The table covers 12 point defects in crystals that contain carbon. Its columns give the change in volume per atom and distance to the site's neighbours, as calculated with PET-OMAD-S in UPET.

| crystal | crystal structure | defect | change in volume (%) | mean distance to neighbours (Å) |
|---|---|---|---|---|
| Ti3AlC2 | P6_3/mmc | 25% P | 6.2 | 2.3958 |
| Ti2CN | P-3m1 | 5.56% Hf | 1.4 | 2.1890 |
| HfC | I4/mmm | 12.5% P, +1% biaxial strain in the (001) plane | 2.3 | 2.4256 |
| Hf3Nb2C5 | R-3m | 16.7% Sc | 0.0 | 2.3104 |
| NbC | rock salt | N-doped, cell of 54 atoms | -0.1 | 2.2934 |
| Al4C3 | R-3m | Cd-doped, cell of 28 atoms | 2.4 | 2.1102 |
| WC | WC type | P-doped, +0.5% biaxial strain in the (0001) plane, cell of 36 atoms | 1.1 | 2.3097 |
| TaVC2 | R-3m | 14.3% Mo | 1.0 | 2.1623 |
| AlInTeC | R3m | 14.3% As | -2.1 | 2.4207 |
| Si4GeC3 | P-4m2 | N-doped, cell of 32 atoms | -0.4 | 1.9437 |
| Ta2C | CdI2 type | V-doped, cell of 27 atoms | -1.0 | 2.0932 |
| Ti4CN3 | R-3m | 8.33% O | 0.2 | 2.1750 |

Of the crystals in the table, HfC with 12.5% P has the largest distance to the site's neighbours, at 2.4256 Å. N-doped Si4GeC3 has the smallest, at 1.9437 Å. No clear link between the change in volume per atom and the distance to the site's neighbours appears in these data.